Table of minimum direct gap and ionisation energy for films with (110) faces

This page collects the minimum direct gap and ionisation energy of 19 films with (110) faces, as calculated with HSE06 in VASP. Structures were not relaxed in these runs but taken from a prior relaxation with PBEsol.

```json
[
  {"crystal": "BN(110)", "crystal structure": "zinc blende", "film": "8.9 Å", "minimum direct gap (eV)": 4.18, "ionisation energy (eV)": 7.57},
  {"crystal": "NaI(110)", "crystal structure": "rock salt", "film": "11.3 Å", "minimum direct gap (eV)": 4.18, "ionisation energy (eV)": 6.25},
  {"crystal": "Pb2SeS(110)", "crystal structure": "P4/mmm", "film": "9.0 Å", "minimum direct gap (eV)": 1.22, "ionisation energy (eV)": 4.59},
  {"crystal": "SiGe(110)", "crystal structure": "zinc blende", "film": "3.9 Å, H-capped", "minimum direct gap (eV)": 2.92, "ionisation energy (eV)": 5.45},
  {"crystal": "PbCl2(110)", "crystal structure": "fluorite", "film": "4.9 Å", "minimum direct gap (eV)": 5.02, "ionisation energy (eV)": 7.54},
  {"crystal": "Mg3BrF5(110)", "crystal structure": "–", "film": "10 Å, Br at the surface", "minimum direct gap (eV)": 2.37, "ionisation energy (eV)": 5.64},
  {"crystal": "BeTe(110)", "crystal structure": "zinc blende", "film": "7.9 Å", "minimum direct gap (eV)": 3.08, "ionisation energy (eV)": 5.81},
  {"crystal": "InTe(110)", "crystal structure": "C2/m", "film": "16.6 Å", "minimum direct gap (eV)": 0.95, "ionisation energy (eV)": 5.44},
  {"crystal": "HgTe(110)", "crystal structure": "zinc blende", "film": "13.8 Å", "minimum direct gap (eV)": 0.87, "ionisation energy (eV)": 5.22},
  {"crystal": "CuCl(110)", "crystal structure": "–", "film": "9 Å, Cl at the surface", "minimum direct gap (eV)": 2.75, "ionisation energy (eV)": 6.41},
  {"crystal": "ZnCdTe2(110)", "crystal structure": "I-42d", "film": "4.4 Å", "minimum direct gap (eV)": 2.98, "ionisation energy (eV)": 5.86},
  {"crystal": "BaS(110)", "crystal structure": "rock salt", "film": "11.2 Å", "minimum direct gap (eV)": 2.50, "ionisation energy (eV)": 4.27},
  {"crystal": "TiSnS4(110)", "crystal structure": "Imma", "film": "10.0 Å", "minimum direct gap (eV)": 1.69, "ionisation energy (eV)": 6.76},
  {"crystal": "AlAgS2(110)", "crystal structure": "I-42d", "film": "8.0 Å", "minimum direct gap (eV)": 3.31, "ionisation energy (eV)": 6.76},
  {"crystal": "SrCaPBr(110)", "crystal structure": "P4/mmm", "film": "9.2 Å", "minimum direct gap (eV)": 1.31, "ionisation energy (eV)": 3.68},
  {"crystal": "RbI(110)", "crystal structure": "CsCl type", "film": "9.2 Å", "minimum direct gap (eV)": 4.10, "ionisation energy (eV)": 5.58},
  {"crystal": "PbS(110)", "crystal structure": "rock salt", "film": "12.5 Å", "minimum direct gap (eV)": 1.60, "ionisation energy (eV)": 4.90},
  {"crystal": "CsF(110)", "crystal structure": "rock salt", "film": "8.5 Å", "minimum direct gap (eV)": 5.71, "ionisation energy (eV)": 6.54},
  {"crystal": "HgS(110)", "crystal structure": "zinc blende", "film": "10.4 Å", "minimum direct gap (eV)": 1.37, "ionisation energy (eV)": 6.05}
]
```

Broadly speaking, crystals whose ionisation energy is higher mostly have a larger minimum direct gap too. This does not hold for TiSnS4(110) and RbI(110). The ionisation energy of TiSnS4(110) is higher (6.76 eV against 5.58 eV), but its minimum direct gap of 1.69 eV is smaller than the 4.10 eV of RbI(110). The ionisation energy of SiGe(110) and of InTe(110) is nearly identical, at 5.45 eV and 5.44 eV, yet the minimum direct gap is 2.92 eV for SiGe(110) and 0.95 eV for InTe(110). Of all the entries, CsF(110) comes out with the largest minimum direct gap (5.71 eV) and HgTe(110) with the smallest minimum direct gap (0.87 eV).